**Crystals that contain fluorine: bulk modulus, electronic permittivity and Young's modulus**

Here are 9 crystals that contain fluorine, with their bulk modulus, electronic permittivity and Young's modulus as calculated with PBEsol using VASP 6.6.1.

| crystal | structure | bulk modulus (GPa) | electronic relative permittivity | Young's modulus (GPa) |
|---|---|---|---|---|
| K4H3F | Pm-3m | 19 | 2.61 | 31.27 |
| CsRbNa2Be2F8 | P3 | 26 | 1.89 | 24.31 |
| CsKF2 | P4/mmm | 28 | 2.23 | 34.13 |
| Zn2CdBr4F2 | I4/mmm | 38 | 3.76 | 40.36 |
| LiHF2 | R-3m | 53 | 1.94 | 52.08 |
| PbClF | P4/nmm | 58 | 4.81 | 56.89 |
| Li3HF2 | C2/c | 59 | 2.49 | 114.70 |
| SrCdF4 | P4/nmm | 90 | 2.56 | 76.77 |
| Mg3ZnF8 | Immm | 104 | 2.12 | 121.87 |

Where the bulk modulus is higher, the Young's modulus is mostly higher too. Not every pair fits. With a bulk modulus of 26 GPa, CsRbNa2Be2F8 is ahead of K4H3F at 19 GPa, but its Young's modulus of 24.31 GPa is lower than the 31.27 GPa of K4H3F. Looking at Young's modulus alone, Mg3ZnF8 leads with 121.87 GPa, and CsRbNa2Be2F8 trails with 24.31 GPa.